The table lists the band gap and mean nearest-neighbour distance of 13 crystals that contain oxygen, as calculated with r2SCAN0 in the unnamed plane-wave code. The column of mean atomic mass requires no calculation, as it is determined by the formula.

| crystal | band gap (eV) | mean nearest-neighbour distance (Å) | mean atomic mass (u) |
|---|---|---|---|
| Cs2Sn2O3 (R-3m) | 2.478 | 2.37 | 78.75 |
| Cs2Ge2O3 (R-3m) | 2.786 | 2.23 | 65.58 |
| Cu8Se3O (F-43m) | 3.450 | 2.08 | 63.44 |
| HfSnO4 (I4_1md) | 5.472 | 2.05 | 60.20 |
| SrCaTiPtO6 (I-4) | 3.667 | 2.05 | 46.66 |
| SnO2 (rutile) | 4.376 | 2.04 | 50.24 |
| Cu8SeO3 (F-43m) | 3.091 | 1.89 | 52.94 |
| Cu2O (Pn-3m) | 2.991 | 1.84 | 47.70 |
| LaVO4 (I4_1/a) | 5.926 | 1.83 | 42.31 |
| Ca3V2O8 (C2/m) | 6.361 | 1.82 | 26.93 |
| YVO4 (I4_1/a) | 5.653 | 1.81 | 33.97 |
| WO3 (P4/nmm) | 2.786 | 1.80 | 57.96 |
| HfSiO4 (I4_1/amd) | 8.495 | 1.70 | 45.10 |

The band gap ranges from 2.478 eV for Cs2Sn2O3 to 8.495 eV for HfSiO4. Crystals with a higher mean atomic mass tend to have a smaller band gap. An exception is found in HfSnO4 and Cu2O: although the mean atomic mass of HfSnO4 is higher (60.20 u against 47.70 u), its band gap is larger than that of Cu2O (5.472 eV against 2.991 eV). Separating the 3 crystals that contain vanadium from the rest gives a mean band gap of 5.980 eV for the former and 3.959 eV for the latter.